## Crystals of space group P6_3mc: lattice parameter a and basal-plane thermal expansion coefficient at 300 K

This table brings together 11 crystals of space group P6_3mc and their lattice parameter a and basal-plane thermal expansion coefficient at 300 K. The numbers come from PBEsol calculations run in VASP.

\begin{tabular}{lrr}
\hline
crystal & a (Å) & basal-plane thermal expansion coefficient at 300 K (×10⁻⁶/K) \\
\hline
SiC & 3.08 & 2 \\
KSnBi & 4.48 & 7 \\
KSnSb & 4.38 & 9 \\
HgS & 4.17 & 2 \\
KSnAs & 4.10 & 11 \\
KSnP & 3.97 & 10 \\
ZnS & 3.79 & 7 \\
CdS & 4.13 & 3 \\
NaSnN & 3.32 & 11 \\
NaSnAs & 4.00 & 14 \\
NaSnP & 3.87 & 13 \\
\hline
\end{tabular}

The series NaSnN 11 ×10⁻⁶/K, NaSnP 13 ×10⁻⁶/K, NaSnAs 14 ×10⁻⁶/K changes only one element, each time to the next one down the group, and the basal-plane thermal expansion coefficient at 300 K goes up every time. For these crystals, the basal-plane thermal expansion coefficient at 300 K and the lattice parameter a appear to vary independently of each other. The mean basal-plane thermal expansion coefficient at 300 K is 11 ×10⁻⁶/K among the 7 crystals that contain tin, compared with 4 ×10⁻⁶/K among the rest.